Films with (10-10) faces compared by band gap, ionisation energy and electron affinity

Using VASP at the PBE+D3(BJ) level, we have calculated the band gap, ionisation energy and electron affinity of 9 films with (10-10) faces, and the table below sets them side by side. The crystal structures used here had been relaxed beforehand with PBE.

<table>
<tr><th>crystal</th><th>crystal structure</th><th>film</th><th>band gap (eV)</th><th>ionisation energy (eV)</th><th>electron affinity (eV)</th></tr>
<tr><td>CdS(10-10)</td><td>wurtzite</td><td>10.9 Å</td><td>1.5</td><td>5.954</td><td>4.50</td></tr>
<tr><td>SiC(10-10)</td><td>wurtzite</td><td>16.1 Å, H-capped</td><td>2.5</td><td>4.926</td><td>2.38</td></tr>
<tr><td>MgZnO2(10-10)</td><td>R-3m</td><td>3.5 Å</td><td>1.4</td><td>5.448</td><td>4.07</td></tr>
<tr><td>Si5SnC6(10-10)</td><td>P31m</td><td>14.3 Å</td><td>1.7</td><td>5.855</td><td>4.12</td></tr>
<tr><td>GaN(10-10)</td><td>wurtzite</td><td>5.6 Å</td><td>1.8</td><td>5.713</td><td>3.92</td></tr>
<tr><td>GaP(10-10)</td><td>wurtzite</td><td>6.7 Å</td><td>1.6</td><td>5.329</td><td>3.77</td></tr>
<tr><td>AlAs(10-10)</td><td>wurtzite</td><td>10.5 Å</td><td>1.6</td><td>5.336</td><td>3.77</td></tr>
<tr><td>AlN(10-10)</td><td>P6_3/mmc</td><td>11.5 Å</td><td>1.8</td><td>4.671</td><td>2.91</td></tr>
<tr><td>ZnO(10-10)</td><td>wurtzite</td><td>5.7 Å</td><td>1.3</td><td>5.838</td><td>4.53</td></tr>
</table>

The table suggests that the band gap generally runs against the electron affinity: crystals whose electron affinity is larger mostly have a band gap that is smaller. Si5SnC6(10-10) is one case that doesn't fit. Its electron affinity of 4.12 eV is larger than the 3.77 eV of GaP(10-10). Its band gap of 1.7 eV is larger than the 1.6 eV of GaP(10-10).